Crystals that contain phosphorus: band gaps

Listed here are 13 crystals that contain phosphorus together with their band gaps. The values come from HSE03 calculations run in the unnamed code. Structural relaxation was done beforehand, with PBE. Unlike the other columns, the mean atomic mass is taken from the formula, not calculated. The calculations do not settle whether these crystals can all be made, and some are purely hypothetical.

```
crystal        structure  band gap (eV)  mean atomic mass (u)
GaPO4             P3_121            6.1                    27
FePO4             P3_121            3.8                    25
TiVP4O14              P1            2.6                    22
ScAlP2              P3m1            2.3                    33
Al4GaP5              R3m            2.1                    33
YAlP2               P3m1            1.9                    44
AlGa2AsP2           P3m1            1.8                    51
SrCd2P2            P-3m1            1.3                    75
GaBP2               P3m1            0.9                    36
Al3In3SbAs2P3       P31m            0.8                    66
InBPN               P3m1            0.4                    43
In2PN                R3m            0.0                    69
BSbP2               P3m1            0.0                    49
```

Crystals with a higher mean atomic mass tend to have a smaller band gap. One exception is SrCd2P2. Its mean atomic mass of 75 u is higher than the 49 u of BSbP2, but its band gap, 1.3 eV, is larger than that of BSbP2, 0.0 eV. Of the crystals listed, 3 contain oxygen. Their mean band gap is 4.2 eV, compared with 1.1 eV for the others.